The density of states near the Fermi level, surface energy and work function of 12 films that contain titanium are listed in the table below. All values were calculated at the PBE level with VASP 6.6.1.

| crystal | crystal structure | film | DOS within 0.2 eV of the Fermi level (states/eV per atom) | surface energy (J/m²) | work function (eV) |
|---|---|---|---|---|---|
| TiPd3(0001) | P6_3/mmc | 6.8 Å | 0.496 | 1.54 | 4.93 |
| TiAu3(100) | I4/mmm | 4.3 Å | 0.931 | 1.03 | 4.92 |
| Ti2GaAs3(11-20) | P-6m2 | 7.2 Å | 0.480 | 0.72 | 4.76 |
| TiTaW2(010) | Cmm2 | 9.2 Å | 1.315 | 2.58 | 4.68 |
| TiSiGe(001) | P2/c | 12.1 Å | 0.595 | 1.61 | 4.65 |
| Ti2AlGa(110) | Pmmm | 6.9 Å | 1.179 | 1.61 | 4.29 |
| ZrTiGe2(11-20) | P-6m2 | 7.9 Å | 0.660 | 1.75 | 4.13 |
| TiSiN2(11-20) | R-3m | 6.9 Å | 0.389 | 2.18 | 4.09 |
| TiAl(10-10) | P-3m1 | 10.2 Å | 1.010 | 1.49 | 4.03 |
| TiAl4(11-20) | R-3m | 8.8 Å | 0.717 | 1.22 | 3.70 |
| Ti2TaC3(010) | Immm | 4.4 Å | 0.387 | 1.81 | 3.57 |
| TiH2(110) | fluorite | 4.7 Å | 0.577 | 1.58 | 3.27 |

Of all entries, TiTaW2(010) shows the highest density of states near the Fermi level (1.315 states/eV per atom) and Ti2TaC3(010) the lowest (0.387 states/eV per atom). For the crystals in the table, the work function gives no clear indication of the density of states near the Fermi level. The 3 crystals that contain aluminium have a mean density of states near the Fermi level of 0.969 states/eV per atom, compared with 0.648 states/eV per atom for the others. For TiPd3(0001) and TiAu3(100), the work function is practically identical, at 4.93 eV and 4.92 eV, whereas the density of states near the Fermi level differs markedly, at 0.496 states/eV per atom and 0.931 states/eV per atom.